## Computed distance to the site's neighbours and change in volume per atom across point defects in crystals that contain antimony

Below are the distance to the site's neighbours and change in volume per atom of 10 point defects in crystals that contain antimony. All values come from GFN1-xTB calculations run in tblite 0.8.0.

| crystal | crystal structure | defect | mean distance to neighbours (Å) | change in volume (%) |
|---|---|---|---|---|
| In6SbAsP4 | C222 | Pb-doped, cell of 24 atoms | 2.72 | 1.54 |
| Al6GaSbP6 | R3m | Hg-doped, cell of 42 atoms | 2.79 | 0.57 |
| Al2Ga4SbAs5 | Pm | Te-doped, cell of 48 atoms | 2.64 | 0.89 |
| Ga4SbAs3 | P3m1 | In-doped, cell of 32 atoms | 2.71 | -0.01 |
| Al5SbAs2P2 | R3m | Zn-doped, cell of 30 atoms | 2.54 | 0.41 |
| In6SbAs2P3 | P3m1 | Te-doped, cell of 36 atoms | 2.85 | 1.71 |
| Al3Ga2SbAs4 | R3m | Mg-doped, cell of 30 atoms | 2.54 | -0.82 |
| In6SbAs5 | P3m1 | S-doped, cell of 36 atoms | 2.61 | -0.61 |
| Al2Ga2SbP3 | R3m | Te-doped, cell of 32 atoms | 2.64 | 1.28 |
| Al3Ga3SbAs5 | P3m1 | Zn-doped, cell of 48 atoms | 2.55 | 0.02 |

With almost equal distances to the site's neighbours, 2.72 Å for Pb-doped In6SbAsP4 and 2.71 Å for In-doped Ga4SbAs3, the two still differ in change in volume per atom: 1.54 % against -0.01 %. As a rule, a larger distance to the site's neighbours goes along with a larger change in volume per atom in this table. For S-doped In6SbAs5 and Zn-doped Al5SbAs2P2, things go the other way: S-doped In6SbAs5 leads in distance to the site's neighbours with 2.61 Å against 2.54 Å, but its change in volume per atom is smaller, at -0.61 % compared with 0.41 %.